This entry records the mean nearest-neighbour distance, effective hole mass and minimum direct gap of 9 crystals of space group Pm. The values came from PBEsol calculations run in VASP. The mean atomic mass was added from the formula and did not come from the calculations.

| crystal | mean atomic mass (u) | mean nearest-neighbour distance (Å) | hole mass (mₑ) | minimum direct gap (eV) |
|---|---|---|---|---|
| Y2Tl2S3O | 87.3 | 2.60 | 0.405 | 1.82 |
| Al5Ga2InAs6P2 | 56.3 | 2.43 | 0.302 | 1.19 |
| MgZn7Te8 | 93.9 | 2.64 | 0.236 | 1.27 |
| Al3In2B3N8 | 28.4 | 1.73 | 0.598 | 1.88 |
| ZnCd3SeS3 | 72.2 | 2.44 | 0.306 | 1.09 |
| MgZnCd2S4 | 55.3 | 2.41 | 0.455 | 1.64 |
| Si2GeSnO8 | 31.3 | 1.83 | 1.370 | 2.28 |
| GaAlAs2 | 61.6 | 2.45 | 0.181 | 0.88 |
| Sr2TeSeO6 | 47.8 | 1.96 | 0.833 | 2.69 |

The mean nearest-neighbour distance ranged from 1.73 Å for Al3In2B3N8 up to 2.64 Å for MgZn7Te8. Crystals with a higher mean atomic mass mostly had a larger mean nearest-neighbour distance as well. ZnCd3SeS3 and GaAlAs2 were one exception. Although ZnCd3SeS3 had the higher mean atomic mass (72.2 u, against 61.6 u for GaAlAs2), its mean nearest-neighbour distance of 2.44 Å was smaller than the 2.45 Å of GaAlAs2.